## Calculated maximum atomic spin moments for crystals of space group P4/mmm that contain oxygen

Below are 13 crystals of space group P4/mmm that contain oxygen. Their maximum atomic spin moments come from calculations with PBE, run in Quantum ESPRESSO. These results rest on structures relaxed with PBEsol, which is another method than the one used here. The mean atomic mass is not a calculated result. It follows directly from the formula of each crystal.

```json
[
  {"crystal": "Ba3Fe2TeO5", "mean atomic mass (u)": 66.48, "max. spin moment of an atom (μB)": 3.129},
  {"crystal": "Ba3Fe2SO5", "mean atomic mass (u)": 57.79, "max. spin moment of an atom (μB)": 3.097},
  {"crystal": "TiNbPb2O6", "mean atomic mass (u)": 65.12, "max. spin moment of an atom (μB)": 0.001},
  {"crystal": "La3TiAl2O9", "mean atomic mass (u)": 44.17, "max. spin moment of an atom (μB)": 0.357},
  {"crystal": "TiRuBi2O6", "mean atomic mass (u)": 66.29, "max. spin moment of an atom (μB)": 0.278},
  {"crystal": "La2MnAlO6", "mean atomic mass (u)": 45.57, "max. spin moment of an atom (μB)": 2.674},
  {"crystal": "Sr2CaRu3O9", "mean atomic mass (u)": 44.17, "max. spin moment of an atom (μB)": 0.927},
  {"crystal": "Ba3Fe2SeO5", "mean atomic mass (u)": 62.06, "max. spin moment of an atom (μB)": 3.102},
  {"crystal": "Sr2NbRuO6", "mean atomic mass (u)": 46.52, "max. spin moment of an atom (μB)": 0.663},
  {"crystal": "AlRuBi2O6", "mean atomic mass (u)": 64.20, "max. spin moment of an atom (μB)": 0.390},
  {"crystal": "La2FeSiO6", "mean atomic mass (u)": 45.77, "max. spin moment of an atom (μB)": 2.297},
  {"crystal": "ZrCo2PbO6", "mean atomic mass (u)": 51.23, "max. spin moment of an atom (μB)": 0.000},
  {"crystal": "La2MnSiO6", "mean atomic mass (u)": 45.68, "max. spin moment of an atom (μB)": 2.637}
]
```

Ba3Fe2TeO5 has the largest maximum atomic spin moment in the table, 3.129 μB. At the other end, ZrCo2PbO6 has the smallest maximum atomic spin moment, 0.000 μB. We find no clear trend connecting mean atomic mass and maximum atomic spin moment for these crystals.